Crystals of four elements compared by effective hole mass, formation energy and minimum direct gap

For 10 crystals of four elements, the effective hole mass, formation energy and minimum direct gap below were calculated with PBEsol in Quantum ESPRESSO 7.5.

| crystal | structure | hole mass (mₑ) | formation energy (eV/atom) | minimum direct gap (eV) |
|---|---|---|---|---|
| LaSc3B4O12 | R32 | 1.583 | -3.131 | 4.5 |
| BaZrAl2O6 | I-42m | 0.976 | -3.004 | 3.0 |
| NaMgVO4 | Cmcm | 2.607 | -2.493 | 3.7 |
| ScNbPb2O6 | Amm2 | 0.570 | -2.351 | 2.7 |
| K2HgCl2F2 | I4/mmm | 0.536 | -1.744 | 3.3 |
| Al6GaInN8 | Pm | 0.878 | -1.166 | 2.4 |
| MgZn3CdSe5 | Imm2 | 0.287 | -0.738 | 1.1 |
| MgZn3CdTe5 | R3m | 0.256 | -0.451 | 0.9 |
| AlGa4InAs6 | Cm | 0.081 | -0.292 | 0.4 |
| Al3BAs2P2 | P3m1 | 0.293 | -0.271 | 0.6 |

As a rule, a higher formation energy goes with a smaller minimum direct gap in this table. NaMgVO4 runs against this: its formation energy is higher than that of BaZrAl2O6 (-2.493 eV/atom against -3.004 eV/atom), but its minimum direct gap is larger (3.7 eV against 3.0 eV). The highest formation energy belongs to Al3BAs2P2, the lowest to LaSc3B4O12. The 4 crystals that contain oxygen have a mean formation energy of -2.745 eV/atom, the others one of -0.777 eV/atom.